I calculated the minimum direct gap, formation energy and effective electron mass for 14 crystals that contain selenium with r2SCAN, using the unnamed code, and list the results below.

\begin{tabular}{lrrrr}
\hline
crystal & structure & minimum direct gap (eV) & formation energy (eV/atom) & electron mass (mₑ) \\
\hline
ZnCdHgSe3 & P3m1 & 0.41 & -0.5920 & 0.05 \\
Cd6TeSe5 & P3m1 & 0.50 & -0.7194 & 0.09 \\
Cd6Te3SeS2 & P31m & 0.55 & -0.6452 & 0.11 \\
Zn5Te2Se2S & R3m & 0.93 & -0.7147 & 0.14 \\
HgPb2SeS2 & P-3m1 & 0.94 & -0.4618 & 0.21 \\
CdSe & zinc blende & 1.04 & -0.7634 & 0.09 \\
HgPbSeS & Pmm2 & 1.19 & -0.3059 & 0.25 \\
Zn4CdTeSe4 & Imm2 & 1.21 & -0.7542 & 0.11 \\
ZnSnPbSe4 & I-4 & 1.45 & -0.4922 & 0.54 \\
ScCuSe2 & I-42d & 1.45 & -1.1460 & 1.09 \\
ScAgSeS & R3m & 1.90 & -1.3371 & 1.22 \\
AgBSe2 & I-42d & 2.14 & -0.1288 & 0.22 \\
CaLa2Se4 & I-42d & 2.24 & -2.3283 & 0.64 \\
Li8Se3O & Pm-3m & 2.99 & -1.4454 & 0.43 \\
\hline
\end{tabular}

On the whole, the effective electron mass rises with the minimum direct gap, though not for every pair. The tendency does not hold for Li8Se3O and ScCuSe2. Although Li8Se3O has the larger minimum direct gap, 2.99 eV compared with 1.45 eV, its effective electron mass of 0.43 mₑ is smaller than the 1.09 mₑ of ScCuSe2. The minimum direct gap ranges from 0.41 eV for ZnCdHgSe3 to 2.99 eV for Li8Se3O. I find a mean minimum direct gap of 0.74 eV for the 5 crystals that contain cadmium and of 1.69 eV for the remainder.